### Band gaps across crystals of space group P-43m

The table lists band gaps for 6 crystals of space group P-43m, calculated at the PBEsol0 level with PySCF. The underlying crystal structures were obtained by relaxation with r2SCAN. The mean atomic mass is not a calculated result but follows from the formula.

| crystal | band gap (eV) | mean atomic mass (u) |
|---|---|---|
| Al4SbAs3 | 2.016 | 56.81 |
| Si7Ge | 1.767 | 33.65 |
| In4AsP3 | 1.518 | 78.39 |
| Ga4SbAs3 | 1.346 | 78.18 |
| In4As3P | 0.949 | 89.38 |
| CdHg3Se4 | 0.000 | 128.76 |

Extremes of band gap: Al4SbAs3 at 2.016 eV and CdHg3Se4 at 0.000 eV. A higher mean atomic mass tends to go with a smaller band gap. Al4SbAs3 and Si7Ge run against this trend. The mean atomic mass of Al4SbAs3 is higher (56.81 u against 33.65 u), but its band gap is larger (2.016 eV against 1.767 eV).